You'll find 9 point defects in crystals that contain tantalum listed below together with their defect formation energy, outward shift of the neighbours and maximum shift of a host atom, each calculated with SevenNet-l3i5 using SevenNet.

| crystal | crystal structure | defect | defect formation energy (eV) | mean outward shift of neighbours (Å) | max. shift of a host atom (Å) |
|---|---|---|---|---|---|
| Na2TaNbO6 | R-3 | Na-on-Nb antisite, cell of 40 atoms | 12.12 | 0.181 | 0.37 |
| NaLiTa2O6 | R3 | Ta-on-Li antisite, cell of 40 atoms | 3.75 | −0.080 | 0.24 |
| TiTaAl4 | Amm2 | Al vacancy (site 2 of 4), cell of 35 atoms | 1.92 | −0.029 | 0.11 |
| TaMo3 | R-3m | Ta vacancy, cell of 31 atoms | 3.06 | −0.099 | 0.11 |
| Sr2TaAlO6 | Fm-3m | Al-on-Ta antisite, cell of 40 atoms | 4.77 | −0.034 | 0.09 |
| TaRuSb | half-Heusler | Sb-on-Ta antisite, cell of 24 atoms | 1.14 | 0.049 | 0.05 |
| TaWC2 | Pmm2 | W-on-Ta antisite, cell of 32 atoms | −0.13 | −0.010 | 0.04 |
| Ta2VC3 | P-3m1 | Ta-on-V antisite, cell of 24 atoms | −0.26 | 0.030 | 0.03 |
| TaW | CsCl type | Ta-on-W antisite, cell of 32 atoms | −0.11 | 0.019 | 0.02 |

The Na-on-Nb antisite in Na2TaNbO6 has the highest defect formation energy in the table, at 12.12 eV, and the Ta-on-V antisite in Ta2VC3 the lowest, at −0.26 eV. The table suggests that the maximum shift of a host atom tends to be larger in crystals whose defect formation energy is higher, at least as a rule. The trend breaks down for the Al-on-Ta antisite in Sr2TaAlO6 and the Al vacancy in TiTaAl4. Although the Al-on-Ta antisite in Sr2TaAlO6 has the higher defect formation energy of the two (4.77 eV and 1.92 eV), its maximum shift of a host atom is smaller than that of the Al vacancy in TiTaAl4 (0.09 Å and 0.11 Å). The mean defect formation energy is 6.88 eV for the 3 crystals that contain oxygen and 0.94 eV for all the others.

The defects are all neutral, and their energies refer to atoms exchanged with the pure elements.